Band gap and volume per atom of crystals of three elements: calculated values

This table contains 10 crystals of three elements. Their band gap and volume per atom were computed in the unnamed code with HSE06. It should be kept in mind that the mean atomic mass is given by the formula alone.

| crystal | band gap (eV) | mean atomic mass (u) | volume per atom (Å³) |
|---|---|---|---|
| AlInAs2 (P3m1) | 1.14 | 73 | 25.62 |
| TiPbSe3 (P4mm) | 0.73 | 98 | 28.61 |
| AlBAs2 (P3m1) | 0.72 | 47 | 18.05 |
| BaTiS3 (P4mm) | 0.39 | 56 | 22.40 |
| Lu2SeS (P4/mmm) | 0.00 | 115 | 20.85 |
| CuSiP2 (I-42d) | 0.00 | 38 | 17.88 |
| HfNi2Si2 (I4/mmm) | 0.00 | 70 | 13.36 |
| Al2AsP (P-6m2) | 0.00 | 40 | 16.92 |
| Si2GeC (P-4m2) | 0.00 | 35 | 15.04 |
| AlCuPt2 (I4/mmm) | 0.00 | 120 | 13.77 |

For TiPbSe3 a volume per atom of 28.61 Å³ was obtained, the largest in the set, and for HfNi2Si2 one of 13.36 Å³, the smallest. A tendency is seen for the volume per atom to rise with the band gap: a larger band gap mostly goes with a larger volume per atom. An exception is found in AlInAs2 and TiPbSe3: the band gap of AlInAs2 is larger (1.14 eV against 0.73 eV), yet its volume per atom is smaller (25.62 Å³ against 28.61 Å³). Among the crystals, 3 contain silicon. Their mean volume per atom is 15.43 Å³, against 20.89 Å³ for the remainder. The band gap is nearly the same for TiPbSe3 (0.73 eV) and AlBAs2 (0.72 eV), but the volume per atom differs clearly: 28.61 Å³ against 18.05 Å³.